### Computed maximum gap near the Fermi level and distance to the site's neighbours of point defects in crystals that contain oxygen

Here I collect 13 point defects in crystals that contain oxygen and give their maximum gap near the Fermi level and distance to the site's neighbours, each calculated with PBE using VASP.

```
crystal,crystal structure,defect,max. gap near the Fermi level (eV),mean distance to neighbours (Å)
LuAlO3,R3m,"Sn-doped, cell of 35 atoms",1.77,2.2581
HfSiO4,I4_1/amd,25% Nb,3.07,2.1853
W3MoO12,P4mm,"Ta-doped, cell of 32 atoms",0.22,1.9388
KNa2AuO2,Pnnm,12.5% Cl,1.37,2.7721
ZrTiPb2O6,Pmm2,16.7% N,1.41,2.1216
MgZn3O4,P-4m2,"Ni-doped, cell of 32 atoms",0.40,1.9765
Cu2O,Pn-3m,25% N,0.69,1.8284
HfO2,P4_2/nmc,6.25% F,4.51,2.1325
ZrHfO4,Pban,"Bi-doped, cell of 24 atoms",3.33,2.2333
Mg2ZnO3,P-3m1,"Ga-doped, cell of 24 atoms",2.38,2.1771
WO3,Cmcm,"12.5% Ta, +2.4% biaxial strain in the (010) plane",1.33,2.0067
Mg3ZnO4,C2/m,"In-doped, cell of 32 atoms",2.52,2.2556
MgZnO2,P-4m2,"25% In, +2% biaxial strain in the (001) plane",1.11,2.1300
```

On the whole, the distance to the site's neighbours is larger where the maximum gap near the Fermi level is larger, though not in every case. The tendency does not hold for HfO2 with 6.25% F and KNa2AuO2 with 12.5% Cl. The maximum gap near the Fermi level of HfO2 with 6.25% F is 4.51 eV and that of KNa2AuO2 with 12.5% Cl is 1.37 eV, but the distance to the site's neighbours of HfO2 with 6.25% F, 2.1325 Å, is smaller than the 2.7721 Å of KNa2AuO2 with 12.5% Cl. The mean maximum gap near the Fermi level is 3.64 eV for the 3 crystals that contain hafnium and 1.32 eV for all other crystals here.